### Minimum direct gaps of crystals of space group Cmmm

This table contains 11 crystals of space group Cmmm. Their minimum direct gaps were computed with mBJ in VASP. The crystal structures had previously been relaxed with PBE. No calculation is involved in the mean atomic mass, which is given by the formula of each crystal.

| crystal | mean atomic mass (u) | minimum direct gap (eV) |
|---|---|---|
| ZrTiO4 | 33.8 | 3.15 |
| LiInO2 | 38.4 | 3.21 |
| MgZnSe2 | 61.9 | 3.19 |
| YAl2GaN4 | 33.6 | 2.98 |
| Sc5InN6 | 35.3 | 1.51 |
| Ba2SrTi2SnO9 | 48.0 | 3.15 |
| Y2ScTaO7 | 46.9 | 4.15 |
| ZrTi3O8 | 30.2 | 2.90 |
| HfSn3O8 | 55.2 | 3.37 |
| Sc3TaO7 | 38.9 | 4.15 |
| ZrHf3O8 | 62.9 | 4.98 |

Among the crystals listed, ZrHf3O8 has the largest minimum direct gap, at 4.98 eV, and Sc5InN6 the smallest, at 1.51 eV. Crystals with a higher mean atomic mass tend to have a larger minimum direct gap as well. The tendency is not followed by MgZnSe2 and Sc3TaO7. Although the mean atomic mass of MgZnSe2 is higher (61.9 u against 38.9 u), its minimum direct gap is smaller than that of Sc3TaO7 (3.19 eV against 4.15 eV). Whether each of these crystals can actually be made is not established by such calculations. Some of them are known only on paper.